# Change in volume per atom and distance to the site's neighbours of titanium-doped crystals

We calculated the change in volume per atom and distance to the site's neighbours of 6 titanium-doped crystals with PET-OMat-S, using UPET, and the results are collected in the table.

\begin{tabular}{lrrrr}
\hline
crystal & crystal structure & defect & change in volume (\%) & mean distance to neighbours (Å) \\
\hline
W2B & I4/mcm & Ti-doped, −2\% biaxial strain in the (001) plane, cell of 24 atoms & -0.1 & 2.7519 \\
ScVSi2S2 & P4mm & Ti-doped, cell of 24 atoms & 1.2 & 2.6312 \\
MnGaCo2 & Heusler & Ti-doped, cell of 32 atoms & 1.4 & 2.4995 \\
AlInS3 & R3c & Ti-doped, cell of 30 atoms & -1.3 & 2.4855 \\
AlGaO3 & R3c & Ti-doped, cell of 40 atoms & 0.3 & 2.0132 \\
GaN & wurtzite & Ti-doped, cell of 48 atoms & 0.3 & 1.9497 \\
\hline
\end{tabular}

The distance to the site's neighbours and the change in volume per atom do not appear to be connected in any evident way here. By distance to the site's neighbours alone, Ti-doped MnGaCo2 (2.4995 Å) and Ti-doped AlInS3 (2.4855 Å) are hard to tell apart. Their changes in volume per atom, 1.4 % and -1.3 %, are clearly different. The largest change in volume per atom in the table belongs to Ti-doped MnGaCo2, at 1.4 %, and the smallest to Ti-doped AlInS3, at -1.3 %.